A table of point defects in crystals that contain carbon: change in volume per atom, density of states near the Fermi level and distance to the site's neighbours

Here are 9 point defects in crystals that contain carbon, each with its change in volume per atom, density of states near the Fermi level and distance to the site's neighbours as calculated using PBEsol in VASP 6.6.1.

```
crystal  crystal structure                      defect  change in volume (%)  DOS within 0.4 eV of the Fermi level (states/eV per atom)  mean distance to neighbours (Å)
MoC                WC type  Nb-doped, cell of 36 atoms                   0.6                                                       0.25                            2.219
TaC              rock salt  Nb-doped, cell of 32 atoms                   0.0                                                       0.31                            2.232
Si4PbC5               P3m1   B-doped, cell of 30 atoms                   1.1                                                       0.11                            1.964
Nb2PC             P6_3/mmc   B-doped, cell of 32 atoms                   0.4                                                       0.33                            2.252
Nb2AsC            P6_3/mmc   P-doped, cell of 32 atoms                  -0.6                                                       0.35                            2.602
Ti3InC               Pm-3m                    8.33% Ta                   0.6                                                       0.72                            2.155
Hf4CN3                Cmmm  Ta-doped, cell of 32 atoms                  -0.6                                                       0.26                            2.244
Zr3CN                  R3c                       25% S                   3.3                                                       0.54                            2.459
ScCrC2            P6_3/mmc   N-doped, cell of 32 atoms                  -0.3                                                       0.49                            1.508
```

No crystal in the table has a density of states near the Fermi level above that of Ti3InC with 8.33% Ta, which comes to 0.72 states/eV per atom, and none falls below that of B-doped Si4PbC5, at 0.11 states/eV per atom. As far as this table goes, the density of states near the Fermi level and the distance to the site's neighbours seem to be unrelated.